## Computed density, mean nearest-neighbour distance and formation energy for crystals that contain zirconium

Calculations with r2SCAN in VASP 6.6.1 supply the density, mean nearest-neighbour distance and formation energy of 13 crystals that contain zirconium, which the following table sets side by side. The formula alone fixes the mean atomic mass, so this column is not a computed result.

```
crystal	density (g/cm³)	mean nearest-neighbour distance (Å)	mean atomic mass (u)	formation energy (eV/atom)
ZrV3Rh12 (Im-3m)	11.0	2.653	92	-0.4893
Zr3Hf3AlGe (R-3)	9.2	2.801	114	-0.2683
Zr2WMoN4 (P-6m2)	8.4	2.105	65	-0.9856
ZrNbNi2 (Pm)	8.1	2.568	75	-0.2690
Zr3HfAlN3 (P-6m2)	7.7	2.345	65	-1.6337
ZrHf3O8 (C222)	7.5	2.053	63	-3.8624
Zr2V2C3N (R-3m)	6.4	2.195	42	-0.8408
ZrZnCu2Se4 (I-4)	5.4	2.448	75	-0.7720
Sr3ZrTi2O9 (P4/mmm)	5.1	2.130	40	-3.5076
ZrTiSi2 (Pmc2_1)	5.0	2.539	49	-0.8639
ZrTiO4 (Cmmm)	4.8	1.992	34	-3.5112
CaZrO3 (cubic perovskite)	4.3	2.228	36	-3.4532
ZrSi3Ge3C (P3m1)	4.2	2.234	51	-0.0500
```

Crystals with a larger mean nearest-neighbour distance mostly have a higher formation energy as well. With a mean nearest-neighbour distance of 2.653 Å, ZrV3Rh12 outranks ZrSi3Ge3C at 2.234 Å. Its formation energy, however, comes out lower: -0.4893 eV/atom for ZrV3Rh12 against -0.0500 eV/atom for ZrSi3Ge3C. The mean nearest-neighbour distance barely separates CaZrO3 (2.228 Å) from ZrSi3Ge3C (2.234 Å). The formation energy does, with -3.4532 eV/atom against -0.0500 eV/atom. The mean nearest-neighbour distance ranges from 1.992 Å for ZrTiO4 up to 2.801 Å for Zr3Hf3AlGe.